# Exercise: formation energy and density for a set of crystals of space group P-1

The formation energy and density of 9 crystals of space group P-1 appear in the table that follows. They come from calculations with PBE, carried out in VASP 6.6.1.

| crystal | formation energy (eV/atom) | density (g/cm³) |
|---|---|---|
| Ca3CdC4O12 | -2.059 | 3.07 |
| KInBP2HO9 | -2.123 | 3.26 |
| Al2SiO5 | -2.931 | 3.55 |
| V2CdP4O14 | -2.150 | 3.59 |
| BiSbAs2O10 | -1.074 | 5.12 |
| Na4Ta3SbO12 | -2.396 | 6.54 |
| Ta4AgBiO12 | -2.323 | 6.60 |
| TiW2MoSi8 | -0.402 | 7.40 |
| Ta2NbMoO8 | -2.427 | 7.88 |

At one end of the range of densities stands Ta2NbMoO8, with 7.88 g/cm³. At the other end is Ca3CdC4O12, with 3.07 g/cm³. No clear tendency links the formation energies to the densities of these crystals. Splitting the table, the mean density is 7.01 g/cm³ for the 3 crystals that contain tantalum and 4.33 g/cm³ for the remaining ones.